We used the unnamed code with r2SCAN to calculate the volume per atom and minimum optical phonon frequency of 9 crystals that contain nickel. The table shows what came out.

| crystal | structure | volume per atom (Å³) | min. optical phonon at Γ (cm⁻¹) |
|---|---|---|---|
| NiSb3 | Im-3 | 24.23 | 67.58 |
| NiPtSi | half-Heusler | 14.37 | 185.54 |
| Fe2NiPt5 | I4/mmm | 14.18 | 58.81 |
| NiMoP2 | P6_3/mmc | 13.38 | 119.70 |
| FeNiPd2 | P4/mmm | 13.27 | 131.94 |
| NiW | P4/mmm | 13.08 | 172.53 |
| Co2NiSi6 | P-3m1 | 12.60 | 104.27 |
| TiAlNi2 | Heusler | 12.49 | 114.67 |
| NiRuSi2 | P2_1 | 12.00 | 143.77 |

Of all the crystals in the table, NiPtSi has the highest minimum optical phonon frequency (185.54 cm⁻¹) and Fe2NiPt5 the lowest (58.81 cm⁻¹). The volume per atom and the minimum optical phonon frequency do not seem to be connected in any clear way here. NiPtSi and Fe2NiPt5 have nearly the same volume per atom (14.37 Å³ and 14.18 Å³), but their minimum optical phonon frequencies are clearly different (185.54 cm⁻¹ and 58.81 cm⁻¹).